## Band gap, electron affinity and ionisation energy of sheets that contain antimony: calculated values

Listed below are 14 sheets that contain antimony together with their band gap, electron affinity and ionisation energy. These quantities were computed with HSE06, and the calculations were run in VASP 6.6.1. The atomic positions and cell shapes were taken from earlier relaxations carried out with r2SCAN.

| crystal | band gap (eV) | electron affinity (eV) | ionisation energy (eV) |
|---|---|---|---|
| Bi5SbTe2Se7 | 1.232 | 4.877 | 6.11 |
| Pb3Bi2Sb4Te12 | 1.227 | 4.321 | 5.55 |
| Bi5SbTe9 | 1.213 | 4.400 | 5.61 |
| BiSbTe2S | 1.196 | 4.347 | 5.54 |
| Bi5SbSe9 | 1.189 | 4.947 | 6.14 |
| PbSb2Te4 | 1.128 | 4.305 | 5.43 |
| Bi2Sb4Te3Se6 | 1.119 | 4.703 | 5.82 |
| Bi2Sb4Te9 | 1.075 | 4.363 | 5.44 |
| Bi2Sb4TeSe8 | 1.014 | 4.875 | 5.89 |
| Bi2Sb4Te6Se3 | 1.006 | 4.512 | 5.52 |
| Ge2Sb2S5 | 0.985 | 4.780 | 5.76 |
| GaBi2SbTe6 | 0.778 | 4.649 | 5.43 |
| In2Sb4Te3Se6 | 0.672 | 5.057 | 5.73 |
| BSb | 0.605 | 4.150 | 4.75 |

The values of the electron affinity span the interval between 4.150 eV, found for BSb, and 5.057 eV, found for In2Sb4Te3Se6. Crystals with a higher ionisation energy generally have a larger electron affinity as well, although the relation is not strict.

One deviation concerns Pb3Bi2Sb4Te12 and GaBi2SbTe6. The ionisation energy is higher for Pb3Bi2Sb4Te12, at 5.55 eV against 5.43 eV, but the electron affinity of Pb3Bi2Sb4Te12, 4.321 eV, is smaller than that of GaBi2SbTe6, 4.649 eV. Taken as a group, the 6 crystals that contain selenium reach a mean electron affinity of 4.829 eV. The mean for the rest of the table is 4.414 eV.